For 13 crystals that contain aluminium the calculated effective hole mass and formation energy are given below. The calculations used PBEsol and were run in VASP.

```
crystal        structure  hole mass (mₑ)  formation energy (eV/atom)
AlAuO2          P6_3/mmc             1.4                       −1.98
Sc6AlInN8             Cm             0.4                       −1.66
MgAl2Se2S2        I4_1md             0.5                       −1.08
Al2SiO5             Pnma             2.4                       −3.04
Sc4Al3InN8          P2/m             0.3                       −1.40
YAlGaN3             C2/m             0.7                       −1.01
Al4Ga2As5P          P3m1             0.2                       −0.40
Sc4Al3GaN8            Pm             0.3                       −1.50
Al4GeSb2Te         I-42m             0.2                       −0.13
NbAlPb2O6           Pmm2             0.5                       −2.25
Al2GaIn2P5          Imm2             0.4                       −0.38
AlGaO3            I4/mcm             1.3                       −2.12
AlGa2InSb2AsP         Cm             0.1                       −0.19
```

On the whole, the effective hole mass falls as the formation energy rises: where the formation energy is higher, the effective hole mass is mostly smaller. Compare YAlGaN3 and Sc6AlInN8: formation energy −1.01 eV/atom and −1.66 eV/atom, effective hole mass 0.7 mₑ and 0.4 mₑ. Here the crystal with the higher formation energy has the larger effective hole mass, against the trend. A further exception is AlAuO2 compared with NbAlPb2O6. Although AlAuO2 has a higher formation energy (−1.98 eV/atom versus −2.25 eV/atom), its effective hole mass of 1.4 mₑ is larger than the 0.5 mₑ found for NbAlPb2O6. Taking the 4 crystals that contain oxygen separately, their mean effective hole mass comes to 1.4 mₑ, while the others average 0.3 mₑ. Of all entries, Al2SiO5 shows the largest effective hole mass (2.4 mₑ) and AlGa2InSb2AsP the smallest (0.1 mₑ). Calculations of this kind do not show whether all of these crystals can be made. Some of them exist only on paper.